# Elastic constant C13, elastic constant C33 and transverse speed of sound of crystals that contain sulfur

The elastic constant C13, elastic constant C33 and transverse speed of sound shown for these 21 crystals that contain sulfur come from PET-OMAD-S calculations run in UPET. Unlike the other columns, the mean atomic mass follows directly from the formula.

```
crystal,C13 (GPa),mean atomic mass (u),C33 (GPa),transverse speed of sound (km/s)
BeHgS2 (P4/mmm),66.1,68.43,148.9,2.4
Mg2ZnCuS4 (P4mm),57.4,38.22,153.6,3.5
CdHgS2 (P-4m2),53.8,94.28,69.2,1.6
Hg5SeS4 (I-4m2),51.4,121.02,64.7,1.3
Cd2SnPb2S5 (R3m),51.2,91.82,90.3,1.9
ZnCd2S3 (P3m1),44.6,64.40,114.2,2.1
Hg4PbSe2S3 (I4mm),44.1,126.37,121.4,1.5
CdHgS2 (R3m),43.1,94.28,91.0,1.6
Cd2HgSeS2 (P3m1),40.8,94.75,87.1,1.6
Zn2CdHg3Se3S3 (P31m),40.0,98.17,101.3,1.7
YVS4 (I4_1/amd),39.8,44.68,119.6,2.3
MgCdSeS (P3m1),39.0,61.94,80.7,1.9
Zn4TeSe2S (P3m1),35.0,72.39,116.5,2.2
AlGaCdS4 (I-4),32.8,48.19,55.2,2.5
Ca2CdCuS4 (P4/mmm),32.5,48.04,147.6,2.9
InMo3S3 (P6_3/m),32.0,71.26,290.8,2.1
Hg4Te2SeS (P3m1),31.5,146.07,78.3,1.2
Mg3TeS2 (P3m1),31.2,44.11,78.4,2.3
BPS4 (I-4),30.1,28.34,70.8,3.5
SrMoS4 (I4_1/a),28.3,51.97,49.2,1.8
TiSnS4 (I-4),14.1,49.14,31.2,1.7
```

Crystals with a higher mean atomic mass tend to have a lower transverse speed of sound, though not in every case. Compared with TiSnS4, Zn4TeSe2S has the higher mean atomic mass (72.39 u against 49.14 u) and still the higher transverse speed of sound (2.2 km/s against 1.7 km/s).